Calculated c-axis phonon-limited resistivity at 300 K and basal-plane product of resistivity and mean free path for crystals of space group I4/mmm

This table covers c-axis phonon-limited resistivity at 300 K and basal-plane product of resistivity and mean free path for 11 crystals of space group I4/mmm. The numbers come from calculations. They were run in the unnamed plane-wave code with r2SCAN. The mean atomic mass is known from the formula alone. The calculations do not produce it.

| crystal | c-axis phonon-limited resistivity at 300 K (μΩ cm) | mean atomic mass (u) | basal-plane product of resistivity and mean free path (×10⁻¹⁶ Ω m²) |
|---|---|---|---|
| Ta3W2 | 14.2 | 182.1 | 5.69 |
| Ta3Mo2 | 13.1 | 146.9 | 5.88 |
| CuPt3 | 32.9 | 162.2 | 6.96 |
| CuAg3 | 2.2 | 96.8 | 8.33 |
| Cu3Pt | 2.6 | 96.4 | 10.22 |
| Ag3Sn | 11.5 | 110.6 | 10.75 |
| SrPd2Ge2 | 25.6 | 89.1 | 10.87 |
| Zr3In | 105.3 | 97.1 | 11.03 |
| Ti2Cu | 28.1 | 53.1 | 15.26 |
| Zr2Ag | 21.4 | 96.8 | 17.51 |
| Hf2TiC3 | 19.5 | 73.5 | 30.19 |

The top value of the basal-plane product of resistivity and mean free path belongs to Hf2TiC3: 30.19 ×10⁻¹⁶ Ω m². The bottom value belongs to Ta3W2: 5.69 ×10⁻¹⁶ Ω m². A higher mean atomic mass mostly goes with a smaller basal-plane product of resistivity and mean free path. The link is not strict. An exception is Zr3In compared with Cu3Pt. Its mean atomic mass is higher: 97.1 u versus 96.4 u. Its basal-plane product of resistivity and mean free path is larger: 11.03 ×10⁻¹⁶ Ω m² versus 10.22 ×10⁻¹⁶ Ω m².